We collect here the Debye temperature and density of 12 crystals of space group Im-3m. Each value was computed with MACE-MPA-0 using MACE.

```
crystal       elastic Debye temperature (K)  density (g/cm³)
Cs4CaPb3Br12                         135.15            4.210
AgTe3                                180.34            7.032
Ca3Cd8                               183.66            5.843
Li4MgHg3                             184.57            7.400
Nb3W5                                354.45           14.829
V7Rh                                 407.87            7.087
NbMo7                                436.49            9.909
Ti4Al6Co7                            445.67            5.560
Ba4Hf3NbO12                          462.78            7.704
Ti12AlIn3N4                          499.92            5.659
TiAl3Ru4                             520.92            7.943
Ti12Al3InN4                          568.44            4.808
```

The density and the Debye temperature do not appear to be related in any clear way in these data. At 14.829 g/cm³, the density of Nb3W5 is the highest in the set. At 4.210 g/cm³, that of Cs4CaPb3Br12 is the lowest. A similar density does not imply a similar Debye temperature. AgTe3 and V7Rh have densities of 7.032 g/cm³ and 7.087 g/cm³ but Debye temperatures of 180.34 K and 407.87 K. Calculations of this kind do not show whether all of these crystals can be made. Some of them exist only on paper.